### Band gaps of crystals that contain magnesium

This table gives calculated values of the band gaps for 8 crystals that contain magnesium. The calculations used TPSS as implemented in VASP. The crystal structures had been relaxed with r2SCAN before these calculations. The mean atomic mass follows from the formula alone and does not come from the calculations.

| crystal | band gap (eV) | mean atomic mass (u) |
|---|---|---|
| Mg2ZnCoF8 (P-1) | 1.5 | 27 |
| K2CaMgF6 (Fm-3m) | 7.2 | 26 |
| Mg4HfTiO8 (P222_1) | 3.7 | 32 |
| Mg4TiSiO8 (P3m1) | 4.6 | 22 |
| Mg2CdWTe6 (Imm2) | 0.0 | 111 |
| MgAg (Cmcm) | 0.0 | 66 |
| Mg3Sb2 (Pn-3m) | 0.6 | 63 |
| Mg3Zn3Se4S2 (P-4m2) | 2.2 | 54 |

The band gap and the mean atomic mass broadly move in opposite directions: where the band gap is larger, the mean atomic mass is mostly lower. The trend does not hold everywhere. Compared with Mg4TiSiO8, K2CaMgF6 has a larger band gap (7.2 eV against 4.6 eV), but its mean atomic mass is higher (26 u against 22 u).

Some of the crystals considered here exist only on paper, and calculations like these do not show whether all of them can be made.